**Calculated change in volume per atom, density of states near the Fermi level and substitution energy for point defects in crystals that contain aluminium**

I ran HSE06 calculations in the unnamed code for 8 point defects in crystals that contain aluminium and collected their change in volume per atom, density of states near the Fermi level and substitution energy in the table below.

| crystal | crystal structure | defect | change in volume (%) | DOS within 0.4 eV of the Fermi level (states/eV per atom) | substitution energy (eV) |
|---|---|---|---|---|---|
| Al6CoRh2Ru3 | Cmmm | Pt-doped, cell of 48 atoms | 0.773 | 0.26 | -2.135 |
| Ti5Al2C3 | R-3m | Ge-doped, cell of 40 atoms | -0.560 | 0.24 | -0.526 |
| AlGa8Ni6 | R-3 | Ge-doped, cell of 30 atoms | -0.096 | 0.22 | 0.379 |
| TaAl3 | I4/mmm | Fe-doped, cell of 36 atoms | 0.032 | 0.16 | 0.609 |
| AlCo2Si2 | P-3m1 | Ga-doped, cell of 45 atoms | 0.638 | 0.26 | 0.704 |
| NbAlRu2 | Heusler | Ge-doped, cell of 32 atoms | -0.215 | 0.19 | 1.352 |
| AlCo | CsCl type | Ge-doped, cell of 32 atoms | 0.095 | 0.34 | 1.494 |
| AlPt3 | I4/mcm | Pb-doped, cell of 32 atoms | 1.983 | 0.41 | 2.728 |

Of all entries, Pb-doped AlPt3 comes out with the highest density of states near the Fermi level (0.41 states/eV per atom). The lowest density of states near the Fermi level is that of Fe-doped TaAl3, at 0.16 states/eV per atom. On the whole, the change in volume per atom is larger where the density of states near the Fermi level is higher. One pair that does not fit is Ge-doped Ti5Al2C3 (density of states near the Fermi level 0.24 states/eV per atom, change in volume per atom -0.560 %) and Fe-doped TaAl3 (density of states near the Fermi level 0.16 states/eV per atom, change in volume per atom 0.032 %). The density of states near the Fermi level of Ge-doped Ti5Al2C3 is higher, and still its change in volume per atom is smaller.

For these energies the defects are neutral, and atoms are added or removed by exchange with the pure elements.